For 13 crystals of four elements, we calculated the mean nearest-neighbour distance and density with PET-OMat-S in UPET, and the results are gathered in the table below. The mean atomic mass is not a calculated result. It follows directly from the chemical formula.

| crystal | structure | mean atomic mass (u) | mean nearest-neighbour distance (Å) | density (g/cm³) |
|---|---|---|---|---|
| NaAgH2S2 | Pccm | 33 | 1.8170 | 2.6 |
| AlGaSbAs | R3m | 73 | 2.5411 | 4.6 |
| TiCoRu3Si10 | R3m | 46 | 2.4115 | 5.1 |
| AlInBiP | Pmm2 | 95 | 2.5738 | 5.4 |
| Sr2FeMoO6 | Fm-3m | 42 | 2.1177 | 5.5 |
| Sr2TiSnO6 | P4/m | 44 | 2.1265 | 5.6 |
| NbFeSn2O6 | P4/mmm | 48 | 2.1364 | 6.1 |
| Al2CoNi2Ge | P4mm | 50 | 2.4949 | 6.9 |
| Mn2Fe2Ni3Pd | P4mm | 63 | 2.5321 | 8.4 |
| HfMoSiC | R3m | 79 | 2.2996 | 9.1 |
| Ti2Cu5AgW2 | P4mm | 89 | 2.6094 | 10.2 |
| MnCoPdPt | Pmm2 | 104 | 2.6686 | 12.2 |
| Ta5NbPtIr | Pmm2 | 173 | 2.6509 | 16.5 |

There is a general tendency for the mean nearest-neighbour distance to be larger in crystals whose mean atomic mass is higher. Not every pair follows this. Although HfMoSiC has a higher mean atomic mass than Al2CoNi2Ge (79 u against 50 u), its mean nearest-neighbour distance is smaller (2.2996 Å against 2.4949 Å).